I've put the minimum direct gaps of 10 crystals of space group C2 that contain tellurium into the table below. The figures come from PBE calculations run in GPAW. These calculations start from structures relaxed earlier with PBEsol. Unlike the other values, the mean atomic mass does not depend on the calculations, only on the formula.

| crystal | minimum direct gap (eV) | mean atomic mass (u) |
|---|---|---|
| ZnGa2Te2Se2 | 1.036 | 88.28 |
| ZnIn2Te2Se2 | 0.686 | 101.17 |
| Bi4Te3Se3 | 0.593 | 145.56 |
| Te8S | 0.197 | 116.98 |
| Zn2Cd2Te3Se | 0.917 | 102.17 |
| ZnAl2Te2Se2 | 1.504 | 76.07 |
| Be2Cd2Te3Se | 1.659 | 88.08 |
| Sc4Te3Se3 | 0.774 | 79.95 |
| BaSrGa4Te8 | 0.601 | 108.90 |
| Mg2Cd2Te3Se | 1.447 | 91.90 |

The table suggests that the minimum direct gap tends to be smaller in crystals whose mean atomic mass is higher, at least as a rule. There are exceptions, such as Mg2Cd2Te3Se compared with Sc4Te3Se3. The mean atomic mass is higher for Mg2Cd2Te3Se, at 91.90 u rather than 79.95 u, and yet the minimum direct gap is larger, at 1.447 eV rather than 0.774 eV. Of all the crystals here, Be2Cd2Te3Se has the largest minimum direct gap (1.659 eV) and Te8S the smallest (0.197 eV). The mean minimum direct gap is 1.341 eV for the 3 crystals that contain cadmium and 0.770 eV for all the others.